The table below lists the formation energy and density of 12 crystals that contain oxygen, all calculated with LDA in CP2K 2026.2.

```
crystal	formation energy (eV/atom)	density (g/cm³)
In4O3 (P2_1/m)	-1.124	7.4
ZnO (zinc blende)	-1.639	5.9
ZnIn2GeO6 (P-6m2)	-1.678	6.6
AlInCu2O4 (P-3m1)	-1.705	6.0
ScCuSn2O6 (Amm2)	-1.712	5.8
CaZnSnO3 (P4mm)	-1.818	5.1
GeSnO4 (I4_1md)	-1.885	6.8
Mg2ZnCuO4 (P4/mmm)	-1.996	5.4
AlGaO3 (Cm)	-2.723	4.9
ScInO3 (Cm)	-2.781	5.6
Y2AsPO8 (I-4m2)	-2.974	4.7
LaTi2O6 (I-42m)	-3.214	5.0
```

Of all the crystals in the table, In4O3 has the highest formation energy, -1.124 eV/atom, and LaTi2O6 the lowest, -3.214 eV/atom. If we order the crystals by formation energy, the density mostly increases along the list, so a higher formation energy tends to come with a higher density. A case that runs against it is ZnO, whose formation energy of -1.639 eV/atom exceeds the -1.885 eV/atom of GeSnO4, while its density of 5.9 g/cm³ is lower than the value for GeSnO4, 6.8 g/cm³.